## Formation energy and maximum atomic spin moment of crystals of 5 elements

For 10 crystals of 5 elements I computed the formation energy and maximum atomic spin moment with PBE+D3(BJ). The calculations were carried out in VASP 6.6.1, and the table summarizes the results. Unlike the other columns, the mean atomic mass is not a result of the calculations but is fixed by the formula.

| crystal | formation energy (eV/atom) | max. spin moment of an atom (μB) | mean atomic mass (u) |
|---|---|---|---|
| Sr2MgFe2Sb2O8 (I4/mmm) | -1.78 | 2.45 | 46 |
| Sr2CaFe2Sb2O8 (I4/mmm) | -1.87 | 2.37 | 47 |
| Sr2ZnFe2Sb2O8 (I4/mmm) | -1.58 | 2.52 | 48 |
| Sr2CdFe2Sb2O8 (I4/mmm) | -1.56 | 2.38 | 51 |
| NbVW2Se4S4 (P-6m2) | -0.81 | 0.72 | 80 |
| TaRe2SnSe3S5 (P3m1) | -0.40 | 0.22 | 89 |
| VSn2Te3SeS2 (P3m1) | -0.30 | 1.49 | 90 |
| VWTe2SeS (P3m1) | -0.47 | 0.77 | 100 |
| Re2W2Te3SeS4 (Pm) | -0.34 | 0.26 | 111 |
| ZrHfTaVTe8 (P2/m) | -0.56 | 1.57 | 127 |

In this set, the maximum atomic spin moment is largest for Sr2ZnFe2Sb2O8 and smallest for TaRe2SnSe3S5, at 2.52 μB and 0.22 μB respectively. As a rule, though not without exception, a crystal with a larger maximum atomic spin moment has a lower formation energy here. The trend breaks down for Sr2ZnFe2Sb2O8 relative to Sr2CaFe2Sb2O8. Its maximum atomic spin moment is larger, at 2.52 μB against 2.37 μB, but its formation energy is higher, at -1.58 eV/atom against -1.87 eV/atom.